Crystals of space group R3m: band gaps

For 7 crystals of space group R3m, the band gaps given below were calculated with AM05 using Quantum ESPRESSO 7.5. All structures are those obtained by prior relaxation with PBEsol. The column for mean atomic mass reflects the formula alone, not the calculations.

```
crystal     band gap (eV)  mean atomic mass (u)
Al4InP5               1.1                    38
Ta5AlSiC3             0.0                   100
MgZn3Se2S2            1.6                    55
MgCd3Se2S2            0.9                    73
Si3Ge                 0.5                    39
MgHg3Se2S2            0.0                   106
Cd4HgTe5              0.3                   129
```

Crystals with a higher mean atomic mass generally have a smaller band gap. Although the mean atomic mass of Cd4HgTe5 is higher than that of Ta5AlSiC3 (129 u against 100 u), its band gap is larger (0.3 eV against 0.0 eV). The series MgZn3Se2S2 1.6 eV, MgCd3Se2S2 0.9 eV, MgHg3Se2S2 0.0 eV, differing by one element down a group, shows a band gap falling at every step.

Some of these crystals exist only on paper, and calculations of this kind cannot show whether all of them can be made.